Films with (001) faces: ionisation energy, mean nearest-neighbour distance and band gap

We calculated the ionisation energy, mean nearest-neighbour distance and band gap of 18 films with (001) faces. The method was r2SCAN+D3(BJ)-ATM, and the program was the unnamed code.

| crystal | crystal structure | film | ionisation energy (eV) | mean nearest-neighbour distance (Å) | band gap (eV) |
|---|---|---|---|---|---|
| Cs2O(001) | Pnnm | 10.5 Å | 1.62 | 2.819 | 0.670 |
| ScN(001) | rock salt | 20.3 Å | 3.70 | 2.216 | 0.289 |
| YSc2N3(001) | Cmcm | 11.7 Å | 3.38 | 2.212 | 0.502 |
| LaBiO4(001) | C2/c | 8.3 Å | 5.92 | 2.127 | 1.192 |
| LaScO3(001) | Pnma | 11.3 Å | 5.80 | 2.123 | 4.128 |
| Mg4VO5(001) | I4/m | 8.5 Å | 1.84 | 2.083 | 0.445 |
| Mg4Zn3O7(001) | C2/m | 13.4 Å | 5.50 | 2.041 | 2.247 |
| NbGaO4(001) | P2/c | 12.4 Å | 7.15 | 1.894 | 3.117 |
| Li2TiF6(001) | P4_2/mnm | 4.5 Å | 8.89 | 1.876 | 5.257 |
| ThGeO4(001) | I4_1/a | 11.5 Å | 7.03 | 1.862 | 4.536 |
| TaAlO4(001) | C2/m | 6.1 Å | 7.14 | 1.859 | 4.884 |
| Zr5Si5Se4O16(001) | – | 13 Å, Se at the surface | 4.99 | 1.810 | 0.698 |
| Zr5Si5S4O16(001) | – | 13 Å, S at the surface | 6.22 | 1.791 | 1.680 |
| ScVO4(001) | I4_1/a | 7.9 Å | 8.14 | 1.784 | 2.765 |
| ZrSiO4(001) | – | 13 Å, O at the surface | 7.74 | 1.728 | 4.580 |
| SiGeN2O(001) | P2_1 | 4.8 Å | 6.68 | 1.695 | 2.912 |
| SiO2(001) | P4_2/mnm | 5.4 Å | 8.26 | 1.664 | 5.197 |
| CaSO4(001) | Cmcm | 10.5 Å | 7.45 | 1.616 | 6.348 |

The ionisation energy of Li2TiF6(001) is the highest in this set, at 8.89 eV. At the other end, Cs2O(001) has an ionisation energy of 1.62 eV. The band gap generally increases with the ionisation energy. This holds for most, though not necessarily all, of the crystals. Compare ScVO4(001) with ThGeO4(001). The ionisation energy is 8.14 eV for ScVO4(001) and 7.03 eV for ThGeO4(001). The band gap, however, is 2.765 eV for ScVO4(001) and 4.536 eV for ThGeO4(001), so that of ScVO4(001) is smaller. Another exception is found for ScN(001) and Cs2O(001). The ionisation energy of ScN(001) is higher, at 3.70 eV compared with 1.62 eV for Cs2O(001). Yet the band gap of ScN(001) is smaller, at 0.289 eV compared with 0.670 eV. In ionisation energy, ScVO4(001) and SiO2(001) are almost the same, with 8.14 eV and 8.26 eV. In band gap, they differ markedly, with 2.765 eV and 5.197 eV.